# Crystals of the NiAs type and their lattice parameter a and minimum direct gap

The calculations used r2SCAN+D3(BJ) in GPAW and cover 6 crystals of the NiAs type. For each, the table gives the lattice parameter a and minimum direct gap.

```
crystal  a (Å)  minimum direct gap (eV)
CdSe     3.988                      0.6
MgSe     3.821                      3.4
ZnS      3.568                      2.5
GaN      2.965                      2.3
AlN      2.827                      6.0
BN       2.484                      5.7
```

- Across the table, the lattice parameter a spans from 2.484 Å for BN up to 3.988 Å for CdSe.
- There is a tendency for the lattice parameter a to be smaller where the minimum direct gap is larger.
- MgSe and GaN run against this tendency. MgSe has the larger minimum direct gap of the two (3.4 eV against 2.3 eV), yet its lattice parameter a is larger (3.821 Å against 2.965 Å).
- Along BN 2.484 Å, AlN 2.827 Å, GaN 2.965 Å, where only one element changes down a group, each step raises the lattice parameter a.
- For the 3 crystals that contain nitrogen, the mean lattice parameter a is 2.759 Å. The remaining crystals average 3.792 Å.